### Effective hole mass, band gap and formation energy of crystals that contain aluminium

Below you'll find 9 crystals that contain aluminium with their effective hole mass, band gap and formation energy. These are calculated values. The method was r2SCAN, run in GPAW.

| crystal | hole mass (mₑ) | band gap (eV) | formation energy (eV/atom) |
|---|---|---|---|
| CsKAl2F8 (P-4m2) | 4.62 | 7.546 | -3.4854 |
| Mg4ScAlO7 (P6_3/mmc) | 1.38 | 4.298 | -3.1326 |
| Al3As2P (Cm) | 0.34 | 1.764 | -0.6696 |
| Al5In3As4P4 (P1) | 0.28 | 1.763 | -0.5627 |
| Sc3Al2InN6 (Pmm2) | 0.47 | 1.436 | -1.4263 |
| YSc3Al2N6 (Pmm2) | 0.40 | 0.908 | -1.7175 |
| AlGa5Sb2As4 (P1) | 0.12 | 0.849 | -0.3887 |
| AlIn2As3 (Imm2) | 0.13 | 0.813 | -0.4718 |
| ScAlCd4O7 (P6_3/mmc) | 4.40 | 0.724 | -2.0027 |

Effective hole mass and formation energy mostly move in opposite directions. Where the effective hole mass is larger, the formation energy is usually lower. Sc3Al2InN6 is one case that doesn't fit. Its effective hole mass of 0.47 mₑ is larger than the 0.40 mₑ of YSc3Al2N6. Its formation energy of -1.4263 eV/atom is higher than the -1.7175 eV/atom of YSc3Al2N6. CsKAl2F8 has the largest effective hole mass in the table, at 4.62 mₑ. AlGa5Sb2As4 has the smallest, at 0.12 mₑ.